This entry records the band gaps of 17 crystals with the wurtzite structure. The values came from HSE06 calculations run in the unnamed plane-wave code. Geometry: relaxed with PBE prior to the calculations recorded here. The column for mean atomic mass came from the chemical formula alone, not from any calculation.

| crystal | mean atomic mass (u) | band gap (eV) |
|---|---|---|
| CdTe | 120 | 1.466 |
| WN | 99 | 0.000 |
| TaN | 97 | 0.000 |
| ZnTe | 96 | 2.115 |
| GeSn | 96 | 0.000 |
| CuI | 95 | 2.666 |
| InAs | 95 | 0.177 |
| AlSb | 74 | 1.559 |
| GaAs | 72 | 1.012 |
| CuBr | 72 | 2.196 |
| InN | 64 | 0.564 |
| GaP | 50 | 2.085 |
| CuCl | 49 | 2.407 |
| ZnS | 49 | 3.300 |
| GaN | 42 | 2.949 |
| SiC | 20 | 3.186 |
| BN | 12 | 6.575 |

In most cases, a crystal with a larger band gap showed a lower mean atomic mass. Against this tendency, the mean atomic mass of ZnTe (96 u) was higher than that of InN (64 u), even though ZnTe had the larger band gap (2.115 eV against 0.564 eV). The band gap decreased steadily down the group: GaN 2.949 eV, GaP 2.085 eV, GaAs 1.012 eV.